The table gives band gaps of 14 crystals that contain germanium. These are calculated values, obtained with HSE06 in VASP 6.6.1. Structures were not relaxed in these runs. They had been relaxed earlier with PBEsol. Mean atomic mass comes from the chemical formula, not from the calculations.

```
crystal      structure  band gap (eV)  mean atomic mass (u)
GeSnBi2Te5          Cm          0.000                   139
Ba3Ge2        P4_32_12          0.886                   111
Ge3Sn2Te4Se         Cm          0.318                   104
Ga2GeTe4         I-4m2          0.000                   103
MgAg2GeTe4         I-4          1.027                   103
Au2GeS3             Cc          0.848                    94
Sr6GeSnO2         Pmma          0.279                    75
Mg8GePb3         Pm-3m          0.182                    74
GeSnO4          Pmn2_1          2.816                    43
SiGe3Sn2N8          Pm          2.775                    43
Si14GeSn          Amm2          0.987                    37
Si3Ge3N8           P-6          4.676                    30
SiGeO4              P2          6.076                    27
Mg4SiGeO8         P3m1          5.824                    23
```

The 5 crystals that contain silicon have a mean band gap of 4.068 eV. The others average 0.706 eV. Sorting by mean atomic mass roughly reverses the order by band gap. A higher mean atomic mass mostly means a smaller band gap. The trend fails for Ba3Ge2 and Mg8GePb3. Of the two, Ba3Ge2 has the higher mean atomic mass, at 111 u against 74 u. Yet its band gap of 0.886 eV is larger than the 0.182 eV of Mg8GePb3.